VASP calculations with PBEsol give the Drude plasma energy, net spin moment per atom, lattice parameter a and product of resistivity and mean free path listed here for 7 crystals of the CsCl type.

| crystal | Drude plasma energy (eV) | net moment per atom (μB) | a (Å) | resistivity × mean free path (×10⁻¹⁶ Ω m²) |
|---|---|---|---|---|
| FeCo | 6.4 | 2.237 | 2.80 | 7.125 |
| MnPt | 6.8 | 2.226 | 3.08 | 7.567 |
| FeRh | 5.9 | 2.105 | 2.96 | 7.406 |
| MnIr | 5.5 | 1.959 | 3.00 | 7.880 |
| CrFe | 5.8 | 0.914 | 2.79 | 4.901 |
| FeW | 5.8 | 0.877 | 2.98 | 6.436 |
| VFe | 5.6 | 0.374 | 2.84 | 5.366 |

FeCo has the largest net spin moment per atom in the table, 2.237 μB, and VFe the smallest, 0.374 μB. Where the net spin moment per atom is larger, the Drude plasma energy is usually higher too. An exception: MnIr has a larger net spin moment per atom than FeW (1.959 μB against 0.877 μB), while its Drude plasma energy is lower (5.5 eV against 5.8 eV).